# Birefringence, maximum zone-centre phonon frequency without LO shift and elastic constant C13 of crystals of space group P4/mmm that contain chlorine

Listed below are the birefringence, maximum zone-centre phonon frequency without LO shift and elastic constant C13 of 9 crystals of space group P4/mmm that contain chlorine, as calculated with PBE in VASP 6.6.1.

| crystal | birefringence, extraordinary less ordinary index | max. phonon at Γ, no LO shift (cm⁻¹) | C13 (GPa) |
|---|---|---|---|
| K2BrCl | −0.003 | 130.53 | 4 |
| Li2ClF | −0.035 | 476.38 | 27 |
| Ag2ClF | 0.067 | 236.86 | 41 |
| K2ClF | −0.010 | 205.35 | 8 |
| NaLiCl2 | 0.000 | 231.27 | 15 |
| Na2BrCl | −0.003 | 169.16 | 1 |
| Li6BrClO2 | −0.005 | 546.22 | 32 |
| Cs2BrCl | −0.003 | 112.14 | 5 |
| LiAgCl2 | 0.000 | 193.28 | 30 |

The maximum zone-centre phonon frequency without LO shift is highest for Li6BrClO2 (546.22 cm⁻¹) and lowest for Cs2BrCl (112.14 cm⁻¹). In most cases, the crystal with the higher maximum zone-centre phonon frequency without LO shift also has the higher elastic constant C13. An exception: NaLiCl2 has a maximum zone-centre phonon frequency without LO shift of 231.27 cm⁻¹ and LiAgCl2 one of 193.28 cm⁻¹, so the maximum zone-centre phonon frequency without LO shift of NaLiCl2 is higher. Even so, the elastic constant C13 of NaLiCl2 (15 GPa) is lower than that of LiAgCl2 (30 GPa).